Hafnium vacancies in crystals that contain oxygen: maximum gap near the Fermi level and defect formation energy

We calculated the maximum gap near the Fermi level and defect formation energy of 10 hafnium vacancies in crystals that contain oxygen with r2SCAN, using GPAW, and collect the values below.

| crystal | crystal structure | defect | max. gap near the Fermi level (eV) | defect formation energy (eV) |
|---|---|---|---|---|
| ZrHf2TiO8 | I-42m | Hf vacancy, cell of 23 atoms | 3.567 | 16.393 |
| Hf2GeSnO8 | Pmmm | Hf vacancy (site 2 of 3), cell of 23 atoms | 2.094 | 17.924 |
| Mg2Hf3O8 | P6_3mc | Hf vacancy, cell of 25 atoms | 3.636 | 14.731 |
| Hf2N2O | I4/mmm | Hf vacancy, cell of 24 atoms | 2.103 | 14.645 |
| HfGeO4 | I4_1/a | Hf vacancy, cell of 23 atoms | 4.096 | 16.882 |
| ZrHf3O8 | P-42m | Hf vacancy (site 1 of 2), cell of 23 atoms | 2.606 | 16.919 |
| HfO2 | P4_2/nmc | Hf vacancy, cell of 23 atoms | 3.046 | 16.870 |
| HfTiO4 | P2_1/m | Hf vacancy, cell of 23 atoms | 1.659 | 16.702 |
| ZrHfO4 | I4_1/a | Hf vacancy, cell of 23 atoms | 3.234 | 17.113 |
| Hf2SiGeO8 | I-4 | Hf vacancy (site 1 of 2), cell of 23 atoms | 3.361 | 17.819 |

Across the table, the maximum gap near the Fermi level and the defect formation energy vary without a clear connection. No crystal in the table exceeds the maximum gap near the Fermi level of the Hf vacancy in HfGeO4, and none falls below that of the Hf vacancy in HfTiO4. The defects are neutral, and their energies are for atoms exchanged with the pure elements.